**Computed distance to the site's neighbours, change in volume per atom and substitution energy in point defects in crystals that contain silicon**

I ran PBEsol calculations in GPAW 26.7.0 for 17 point defects in crystals that contain silicon. The table gives the resulting distance to the site's neighbours, change in volume per atom and substitution energy for each of them.

| crystal | crystal structure | defect | mean distance to neighbours (Å) | change in volume (%) | substitution energy (eV) |
|---|---|---|---|---|---|
| SiGe | R3m | As-doped, cell of 40 atoms | 2.437 | −0.22 | 0.4 |
| SiGe2C | P-4m2 | In-doped, cell of 32 atoms | 2.498 | 1.40 | 1.5 |
| SiGe3 | Cm | As-doped, cell of 36 atoms | 2.487 | 0.66 | 0.6 |
| Ti4Pt4SiGe3 | Amm2 | Sc-doped, cell of 24 atoms | 2.618 | 1.23 | 0.0 |
| HfTi2TaSi8 | Pm | Pb-doped, cell of 24 atoms | 2.882 | 6.25 | 5.7 |
| Si11Ge5 | Pm | Sb-doped, cell of 32 atoms | 2.584 | 1.07 | 0.9 |
| SiGe3O8 | C2/m | Bi-doped, cell of 36 atoms | 2.133 | 4.90 | 4.7 |
| TiSi | Cmmm | As-doped, +0.8% biaxial strain in the (010) plane, cell of 32 atoms | 2.786 | 1.69 | 0.2 |
| Si3Ge2C | I-4m2 | B-doped, cell of 30 atoms | 2.130 | 1.03 | −1.0 |
| Co8Si7Ge | R3 | Pt-doped, cell of 32 atoms | 2.607 | 1.98 | 0.6 |
| Si2GeC | P-4m2 | P-doped, cell of 32 atoms | 2.256 | −1.20 | −0.6 |
| Si3Ge | Cmcm | B-doped, cell of 32 atoms | 2.085 | −2.79 | 0.8 |
| HfSiC2 | R3m | Al-doped, cell of 28 atoms | 2.107 | 1.02 | 0.8 |
| SrAlSi | P-6m2 | Sb-doped, cell of 24 atoms | 2.637 | 1.55 | 0.0 |
| Hf2Si3C5 | P3m1 | N-doped, cell of 30 atoms | 1.971 | −0.63 | −1.0 |
| Si7Ge | R3 | Al-doped, −1.5% biaxial strain in the (0001) plane, cell of 32 atoms | 2.469 | −0.13 | 0.2 |
| Si3Ge2 | R-3m | In-doped, cell of 30 atoms | 2.542 | 1.33 | 0.9 |

As a rule, where the change in volume per atom is larger, the distance to the site's neighbours is larger too. Among the exceptions I count Bi-doped SiGe3O8 and Sb-doped Si11Ge5. Here the crystal with the larger change in volume per atom, Bi-doped SiGe3O8 (4.90 % against 1.07 %), has the smaller distance to the site's neighbours (2.133 Å against 2.584 Å).

The largest change in volume per atom in the table belongs to Pb-doped HfTi2TaSi8 (6.25 %), the smallest to B-doped Si3Ge (−2.79 %). The 3 crystals that contain titanium have a mean change in volume per atom of 3.06 %. For the others the mean is 0.71 %. I treat the defects as neutral and take the pure elements as the source and sink for exchanged atoms.